The density, formation energy and volume per atom in the following table were computed in VASP 6.6.1 with OFR2, for 10 crystals that contain carbon. The mean atomic mass needs no calculation of this kind, since it follows from the formula of each crystal.

```
crystal  structure  density (g/cm³)  mean atomic mass (u)  formation energy (eV/atom)  volume per atom (Å³)
Hf2TlC    P6_3/mmc            13.66                143.34                       -0.75                  17.4
Hf2PbC    P6_3/mmc            13.59                144.05                       -0.75                  17.6
Hf2InC    P6_3/mmc            11.61                120.95                       -0.84                  17.3
Hf2AlC        R-3m            10.08                 98.99                       -0.76                  16.3
VMo7C4        P3m1             8.74                 64.22                       -0.19                  12.2
Nb5C2N3      P-6m2             8.00                 53.06                       -1.00                  11.0
V3MoC2       P-3m1             6.78                 45.47                       -0.48                  11.1
CdCN2         R-3m             4.81                 38.11                       -0.01                  13.2
SrCN2         R-3m             3.13                 31.91                       -0.94                  16.9
MgCN2         R-3m             2.49                 16.08                       -0.71                  10.7
```

The volume per atom ranges from 10.7 Å³ for MgCN2 to 17.6 Å³ for Hf2PbC. There is a general tendency for the volume per atom and the mean atomic mass to rise together, though not in every case. SrCN2 and VMo7C4 go against this. The volume per atom of SrCN2 is larger (16.9 Å³ against 12.2 Å³), but its mean atomic mass is lower than that of VMo7C4 (31.91 u against 64.22 u). For the 4 crystals that contain hafnium, the average volume per atom is 17.1 Å³. For all the others it is 12.5 Å³.